### Nitrogen vacancies in crystals that contain nitrogen: defect formation energy, maximum shift of a host atom and outward shift of the neighbours

The following table holds calculated defect formation energy, maximum shift of a host atom and outward shift of the neighbours for 14 nitrogen vacancies in crystals that contain nitrogen. We run all calculations with PET-OMat-S in UPET.

| crystal | crystal structure | defect | defect formation energy (eV) | max. shift of a host atom (Å) | mean outward shift of neighbours (Å) |
|---|---|---|---|---|---|
| Cu2NF | P-4m2 | N vacancy, cell of 31 atoms | -1.81 | 0.5 | -0.223 |
| Li16Nb2N8O | R-3 | N vacancy (site 1 of 2), cell of 26 atoms | 3.78 | 0.3 | 0.085 |
| Al2GaIn3N6 | P3m1 | N vacancy (next to 4 Al), cell of 35 atoms | 4.02 | 0.2 | 0.100 |
| Al5GaN6 | Cm | N vacancy (site 6 of 6), cell of 35 atoms | 4.05 | 0.2 | -0.031 |
| BN | Cmc2_1 | N vacancy, −3% biaxial strain in the (10-10) plane, cell of 31 atoms | 5.16 | 0.1 | 0.025 |
| Sc2AlN3 | Immm | N vacancy (site 1 of 2), cell of 29 atoms | 3.51 | 0.1 | 0.059 |
| SiGeSnN4 | Pm | N vacancy (site 4 of 8), cell of 27 atoms | 4.41 | 0.1 | 0.024 |
| Ge2SiN4 | Pm | N vacancy (site 6 of 8), cell of 27 atoms | 2.34 | 0.1 | -0.077 |
| Zr2CN | P4/mmm | N vacancy, cell of 31 atoms | 3.53 | 0.1 | 0.077 |
| Zr3InN2 | P6_3/mmc | N vacancy, cell of 35 atoms | 3.55 | 0.1 | 0.066 |
| Ti4C3N | R-3m | N vacancy, cell of 31 atoms | 2.83 | 0.1 | 0.067 |
| Hf4CN2 | I-4m2 | N vacancy (site 1 of 2), cell of 34 atoms | 3.72 | 0.1 | 0.059 |
| Al4GaInN6 | P3m1 | N vacancy (site 2 of 6), cell of 35 atoms | 4.60 | 0.0 | 0.015 |
| Ta5NbN6 | Pmm2 | N vacancy (site 3 of 4), cell of 23 atoms | 3.72 | 0.0 | 0.004 |

The table places the N vacancy in BN at one end of the defect formation energy range, with 5.16 eV, and the N vacancy in Cu2NF at the other, with -1.81 eV. We find no clear link between maximum shift of a host atom and defect formation energy in these data. Defect energies on this page are for neutral defects, with atoms exchanged with the pure elements.